I ran SCAN calculations in VASP on 12 crystals that contain silicon, and the table below collects their Fermi velocity and density of states near the Fermi level. I used structures that had already been relaxed with PBE. Unlike the other columns, the mean atomic mass follows from the formula alone.

```
crystal     structure  mean Fermi velocity (×10⁵ m/s)  mean atomic mass (u)  DOS within 0.2 eV of the Fermi level (states/eV per atom)
Si3C              R3m                            6.50                  24.1                                                      0.160
Si2GeC          P-4m2                            4.68                  35.2                                                      0.166
CrSi         P6_3/mmc                            2.66                  40.0                                                      0.311
MnSi         P6_3/mmc                            5.90                  41.5                                                      0.347
NiSi             Pmmn                            6.06                  43.4                                                      0.266
NiSi        NiAs type                            7.50                  43.4                                                      0.418
RuSi2        fluorite                            5.85                  52.4                                                      0.725
WSiC2            P3m1                            4.77                  59.0                                                      0.260
NiPdSi   half-Heusler                            7.07                  64.4                                                      0.578
YbScSi2          Amm2                            3.64                  68.5                                                      0.540
TaNbSi2        P4/mmm                            6.10                  82.5                                                      0.602
ZnSiBi2           R3m                            5.05                 127.9                                                      0.253
```

I find the highest Fermi velocity for NiSi (NiAs type) (7.50 ×10⁵ m/s) and the lowest for CrSi (2.66 ×10⁵ m/s). I find no clear link between the density of states near the Fermi level and the Fermi velocity for these crystals.